The table lists isotopically pure lattice thermal conductivity at 300 K and birefringence for 9 crystals that contain zirconium, calculated with PBEsol in VASP 6.6.1.

```
crystal       structure  lattice thermal conductivity at 300 K, single isotopes (W/(m K))  birefringence, extraordinary less ordinary index
ZrHfO4           I4_1/a                                                                 4                                            −0.115
Zr3HfO8           I-42m                                                                 4                                            −0.121
Sr6ZrO8           Fm-3m                                                                 5                                             0.000
Zr2SiGeO8           I-4                                                                11                                            −0.037
ZrO2           I4_1/amd                                                                12                                            −0.048
ZrHfSi2O8         I-4m2                                                                17                                             0.057
ZrCoBi     half-Heusler                                                                18                                             0.000
ZrSiO4         I4_1/amd                                                                21                                             0.054
ZrCoSb     half-Heusler                                                                25                                             0.000
```

A higher isotopically pure lattice thermal conductivity at 300 K generally goes with a higher birefringence in this set. The trend does not hold for ZrCoSb and ZrHfSi2O8. With 25 W/(m K) against 17 W/(m K), the isotopically pure lattice thermal conductivity at 300 K of ZrCoSb is higher, while its birefringence, 0.000 against 0.057, is lower. Separating the 3 crystals that contain hafnium gives a mean isotopically pure lattice thermal conductivity at 300 K of 8 W/(m K) for them and 15 W/(m K) for the rest.